# Formation energy and mean nearest-neighbour distance of crystals that contain hafnium

The table lists the formation energy and mean nearest-neighbour distance of 7 crystals that contain hafnium, calculated with r2SCAN in GPAW.

```
crystal	structure	formation energy (eV/atom)	mean nearest-neighbour distance (Å)
HfTa2MoC4	Pmm2	-0.634	2.2159
HfZnCu2Se4	I-42m	-0.752	2.4459
Zr2HfTiSi4	Pm	-0.891	2.5655
Hf2TiTaNbC5	Imm2	-0.972	2.2290
ZrHf2W3N6	P3	-1.148	2.0919
HfSiGe2O8	Immm	-2.439	1.8504
HfNb3O8	Immm	-2.969	2.0178
```

The mean nearest-neighbour distance mostly increases with the formation energy, so a higher formation energy usually means a larger mean nearest-neighbour distance. The tendency does not hold for HfTa2MoC4 and Zr2HfTiSi4. Although HfTa2MoC4 has a higher formation energy, -0.634 eV/atom compared with -0.891 eV/atom, its mean nearest-neighbour distance of 2.2159 Å is smaller than the 2.5655 Å of Zr2HfTiSi4. Across the table, the mean nearest-neighbour distance spans from 1.8504 Å for HfSiGe2O8 up to 2.5655 Å for Zr2HfTiSi4.